## Computed mean nearest-neighbour distance and density of selected crystals that contain tellurium

The following values of the mean nearest-neighbour distance and density refer to 14 crystals that contain tellurium and were obtained from Stillinger-Weber calculations performed with LAMMPS.

| crystal | mean nearest-neighbour distance (Å) | density (g/cm³) |
|---|---|---|
| Zn2TeS (P6_3mc) | 2.4403 | 5.0 |
| Zn6Te2Se3S (P3m1) | 2.4688 | 5.2 |
| Zn4TeSe3 (P3m1) | 2.4770 | 5.3 |
| Zn3CdTe2SeS (Cm) | 2.4906 | 5.4 |
| Zn3HgTeS3 (Cm) | 2.4318 | 5.6 |
| Zn3Cd2Te5 (R3m) | 2.6694 | 5.8 |
| Cd2TeSe (Cm) | 2.6729 | 5.8 |
| Cd3HgTe3S (P3m1) | 2.6910 | 6.3 |
| ZnHgTeS (Pmm2) | 2.4933 | 6.7 |
| Cd2Hg2TeSe3 (P3m1) | 2.6495 | 7.0 |
| Cd2Hg3Te4Se (C2) | 2.7174 | 7.2 |
| ZnHg2Te3 (I-4m2) | 2.7251 | 7.4 |
| HgTe (P6_3mc) | 2.7968 | 8.1 |
| Hg3TeSeS (P3m1) | 2.6248 | 8.1 |

Among the crystals listed, HgTe has the largest mean nearest-neighbour distance, at 2.7968 Å, and Zn3HgTeS3 the smallest, at 2.4318 Å. The density and the mean nearest-neighbour distance tend to increase together: where the density is higher, the mean nearest-neighbour distance is mostly larger too. One departure from this pattern concerns Hg3TeSeS and Cd3HgTe3S. The density of Hg3TeSeS is higher (8.1 g/cm³ against 6.3 g/cm³), while its mean nearest-neighbour distance is smaller (2.6248 Å against 2.6910 Å).